## Survey of density, mean nearest-neighbour distance and band gap in crystals of space group Pmm2 that contain arsenic

This table brings together the density, mean nearest-neighbour distance and band gap of 13 crystals of space group Pmm2 that contain arsenic. The numbers come from calculations with r2SCAN in VASP 6.6.1. The mean atomic mass listed for each crystal is fixed by its formula and is not an outcome of the calculations.

| crystal | mean atomic mass (u) | density (g/cm³) | mean nearest-neighbour distance (Å) | band gap (eV) |
|---|---|---|---|---|
| GaIn3Sb2AsP | 95 | 5.4 | 2.59 | 0.000 |
| B4SbAsP2 | 38 | 4.6 | 2.03 | 0.813 |
| ZnSnAsP | 72 | 5.0 | 2.44 | 0.405 |
| CaMgAsBr | 55 | 2.8 | 2.68 | 1.474 |
| AlBSbAs | 59 | 4.7 | 2.30 | 0.000 |
| GaB5As6 | 48 | 5.3 | 2.11 | 0.586 |
| AlIn5As2P4 | 73 | 4.7 | 2.51 | 0.998 |
| Al6Sb3As2P | 59 | 3.8 | 2.50 | 0.768 |
| In4As3P | 89 | 5.3 | 2.60 | 0.293 |
| TaZn2SbAs4 | 92 | 6.0 | 2.49 | 0.000 |
| Al3InSb2As2 | 74 | 4.5 | 2.56 | 0.847 |
| AlInBiAs | 106 | 5.9 | 2.62 | 0.000 |
| In4SbAs2N | 93 | 5.9 | 2.52 | 0.000 |

- Crystals with a higher density mostly have a smaller band gap, though the trend is not strict.
- An exception to this trend shows up with GaB5As6 and AlBSbAs. Although GaB5As6 has the higher density of the two (5.3 g/cm³ against 4.7 g/cm³), its band gap is larger, at 0.586 eV against 0.000 eV.
- We also see an exception in AlIn5As2P4 compared with Al6Sb3As2P. At 4.7 g/cm³, AlIn5As2P4 has a higher density than Al6Sb3As2P (3.8 g/cm³), but a larger band gap (0.998 eV against 0.768 eV).
- The density spans from 2.8 g/cm³ for CaMgAsBr up to 6.0 g/cm³ for TaZn2SbAs4.